This table holds calculated values of the Young's modulus, formation energy, lattice parameter a and effective hole mass for 7 crystals with the half-Heusler structure. The calculations were done in Quantum ESPRESSO at the PBEsol level.

| crystal | Young's modulus (GPa) | formation energy (eV/atom) | a (Å) | hole mass (mₑ) |
|---|---|---|---|---|
| ScPdP | 118 | -1.08 | 5.92 | 0.2 |
| ScPdAs | 117 | -1.06 | 6.06 | 0.2 |
| HfPtGe | 174 | -1.00 | 6.11 | 0.3 |
| HfRhAs | 163 | -0.98 | 6.02 | 0.2 |
| HfPdGe | 158 | -0.78 | 6.07 | 0.4 |
| TaRuAs | 192 | -0.42 | 5.91 | 0.6 |
| TaFeSb | 248 | -0.34 | 5.89 | 0.9 |

- For the Young's modulus, the two extremes are TaFeSb, at 248 GPa, and ScPdAs, at 117 GPa.
- Crystals with a higher Young's modulus mostly have a higher formation energy as well, although this is a tendency rather than a strict rule.
- Compare HfPtGe with HfPdGe. Although the Young's modulus of HfPtGe (174 GPa) is higher than that of HfPdGe (158 GPa), the formation energy of HfPtGe (-1.00 eV/atom) is lower than that of HfPdGe (-0.78 eV/atom).
- If we separate out the 3 crystals that contain palladium, their Young's modulus averages 131 GPa. For the rest, the average is 194 GPa.